# Computed formation energy and volume per atom for a set of crystals of two elements

For 14 crystals of two elements, the formation energy and volume per atom were calculated with MACE-MPA-0 using MACE. The results are given in the table below.

```
crystal    structure  formation energy (eV/atom)  volume per atom (Å³)
NaIn            C2/m                      −0.098                 27.65
HfSi            Cmmm                      −0.439                 17.90
Mg2Ni         P6_222                      −0.171                 17.32
InN      zinc blende                       0.053                 16.21
AlMo            Cmmm                      −0.124                 15.29
NiAg            R-3m                       0.287                 14.53
HfFe2    cubic Laves                      −0.351                 14.33
Ru2Si          P-62m                      −0.282                 13.51
Co2Pd          P-6m2                       0.082                 12.61
CrSi       CsCl type                      −0.078                 11.91
NiCu3          P-6m2                       0.016                 11.67
CoCu2         I4/mmm                       0.131                 11.62
CoSi            Pmmn                      −0.424                 11.06
Al2O3           C2/m                      −3.160                  9.66
```

Within this table, the formation energy could not be predicted from the volume per atom. The formation energy was highest for NiAg (0.287 eV/atom) and lowest for Al2O3 (−3.160 eV/atom).